# Films with (10-10) faces compared by electron affinity, band gap and ionisation energy

Here we collect the electron affinity, band gap and ionisation energy of 8 films with (10-10) faces. Every value was calculated with r2SCAN, using VASP 6.6.1. The crystal structures had been relaxed beforehand with PBEsol.

| crystal | crystal structure | film | electron affinity (eV) | band gap (eV) | ionisation energy (eV) |
|---|---|---|---|---|---|
| SnO2(10-10) | P3_121 | 10.6 Å | 6.29 | 1.75 | 8.04 |
| LiSbTe2(10-10) | P-3m1 | 14.8 Å | 4.05 | 1.00 | 5.05 |
| In3BiSb2(10-10) | – | 12 Å, Bi at the surface | 3.64 | 0.63 | 4.27 |
| MgTe(10-10) | wurtzite | 7.9 Å | 3.06 | 3.09 | 6.15 |
| Al2BN3(10-10) | – | 8 Å, B at the surface | 2.99 | 3.73 | 6.71 |
| AlN(10-10) | – | 8 Å, Al at the surface | 2.79 | 3.08 | 5.86 |
| KMgSb(10-10) | P6_3mc | 8.3 Å | 1.50 | 1.14 | 2.65 |
| CsRbCl2(10-10) | P-3m1 | 16.0 Å | 1.31 | 5.26 | 6.57 |

The band gap ranges from 0.63 eV for In3BiSb2(10-10) up to 5.26 eV for CsRbCl2(10-10). As a rule of thumb, the band gap tends to be larger where the ionisation energy is higher. There are exceptions. Not every crystal fits, though. SnO2(10-10) has a higher ionisation energy than MgTe(10-10) (8.04 eV against 6.15 eV), yet a smaller band gap (1.75 eV against 3.09 eV). On average, the band gap is 0.92 eV for the 3 crystals that contain antimony and 3.38 eV for the rest.